# A comparison of densities of states near the Fermi level across crystals that contain nickel

This section turns to 16 crystals that contain nickel, whose densities of states near the Fermi level were computed with PBE as implemented in Quantum ESPRESSO 7.5 and are listed in the table that follows. Whereas the other quantities were calculated, the mean atomic mass is obtained directly from the formula of each crystal.

```json
[
  {"crystal": "Ni3Pd2PtSi3", "structure": "Amm2", "DOS within 0.2 eV of the Fermi level (states/eV per atom)": 0.25, "mean atomic mass (u)": 74.3},
  {"crystal": "ZnNiCu2", "structure": "P4/mmm", "DOS within 0.2 eV of the Fermi level (states/eV per atom)": 0.29, "mean atomic mass (u)": 62.8},
  {"crystal": "Al5Ni2Cu2Ir", "structure": "Cm", "DOS within 0.2 eV of the Fermi level (states/eV per atom)": 0.37, "mean atomic mass (u)": 57.2},
  {"crystal": "Al4NiRhIr2", "structure": "P4mm", "DOS within 0.2 eV of the Fermi level (states/eV per atom)": 0.41, "mean atomic mass (u)": 81.7},
  {"crystal": "CoNiSi2", "structure": "P2_1", "DOS within 0.2 eV of the Fermi level (states/eV per atom)": 0.42, "mean atomic mass (u)": 43.4},
  {"crystal": "LaNi2As2", "structure": "P4/nmm", "DOS within 0.2 eV of the Fermi level (states/eV per atom)": 0.44, "mean atomic mass (u)": 81.2},
  {"crystal": "LaNiSi2", "structure": "Cmcm", "DOS within 0.2 eV of the Fermi level (states/eV per atom)": 0.44, "mean atomic mass (u)": 63.4},
  {"crystal": "Ni3Se2", "structure": "R32", "DOS within 0.2 eV of the Fermi level (states/eV per atom)": 0.45, "mean atomic mass (u)": 66.8},
  {"crystal": "Ni2Si3", "structure": "P-3m1", "DOS within 0.2 eV of the Fermi level (states/eV per atom)": 0.47, "mean atomic mass (u)": 40.3},
  {"crystal": "MnGaNi2", "structure": "I4/mmm", "DOS within 0.2 eV of the Fermi level (states/eV per atom)": 0.48, "mean atomic mass (u)": 60.5},
  {"crystal": "NiMoP", "structure": "P-62m", "DOS within 0.2 eV of the Fermi level (states/eV per atom)": 0.75, "mean atomic mass (u)": 61.9},
  {"crystal": "VNi4Mo", "structure": "C2/m", "DOS within 0.2 eV of the Fermi level (states/eV per atom)": 0.78, "mean atomic mass (u)": 63.6},
  {"crystal": "LiNi", "structure": "CsCl type", "DOS within 0.2 eV of the Fermi level (states/eV per atom)": 0.84, "mean atomic mass (u)": 32.8},
  {"crystal": "NiRu", "structure": "CsCl type", "DOS within 0.2 eV of the Fermi level (states/eV per atom)": 1.21, "mean atomic mass (u)": 79.9},
  {"crystal": "Ni2Ru3", "structure": "P-3m1", "DOS within 0.2 eV of the Fermi level (states/eV per atom)": 1.26, "mean atomic mass (u)": 84.1},
  {"crystal": "Ni3Pd", "structure": "C2/m", "DOS within 0.2 eV of the Fermi level (states/eV per atom)": 1.66, "mean atomic mass (u)": 70.6}
]
```

The highest density of states near the Fermi level in the table is found for Ni3Pd, namely 1.66 states/eV per atom, and the lowest for Ni3Pd2PtSi3, namely 0.25 states/eV per atom. In this table, the mean atomic mass and the density of states near the Fermi level do not appear to be related in any clear way. A close match in mean atomic mass does not guarantee a similar density of states near the Fermi level: LaNi2As2 and NiRu, with 81.2 u and 79.9 u, have a density of states near the Fermi level of 0.44 states/eV per atom and 1.21 states/eV per atom respectively.